**Calculated defect formation energy and outward shift of the neighbours of point defects in crystals that contain tin**

We report the defect formation energy and outward shift of the neighbours of 10 point defects in crystals that contain tin, calculated at the PBEsol level with VASP 6.6.1.

\begin{tabular}{lrrrr}
\hline
crystal & crystal structure & defect & defect formation energy (eV) & mean outward shift of neighbours (Å) \\
\hline
Si2GeSnC2 & P3m1 & C vacancy (next to 4 Si), cell of 23 atoms & -0.719 & -0.25 \\
Si3SnO8 & C2 & O vacancy (site 4 of 4), cell of 23 atoms & 3.577 & -0.14 \\
SiGe2SnO8 & P2 & Si-on-Ge antisite (site 1 of 2), cell of 24 atoms & -2.808 & -0.07 \\
Si3Sn2C5 & R3m & C vacancy (site 4 of 5), cell of 29 atoms & 3.605 & 0.01 \\
Sn4Se3S5 & Cm & Se vacancy (site 2 of 2), cell of 23 atoms & 1.376 & 0.07 \\
Ge2SnSe2S & P3m1 & Sn-on-Ge antisite (next to 3 S and 3 Se), cell of 24 atoms & -0.307 & 0.08 \\
MgCdSn2O6 & R3 & Cd vacancy, cell of 39 atoms & 5.707 & 0.08 \\
Li7Sn2 & Cmmm & Sn-on-Li antisite (site 1 of 6), cell of 36 atoms & 2.705 & 0.11 \\
Si2GeSnO8 & C2 & Ge-on-Si antisite, cell of 24 atoms & 3.484 & 0.12 \\
Ga2CdSnO6 & P-3m1 & Sn-on-Ga antisite, cell of 30 atoms & 1.302 & 0.12 \\
\hline
\end{tabular}

For the crystals listed, knowledge of the defect formation energy gives little indication of the outward shift of the neighbours.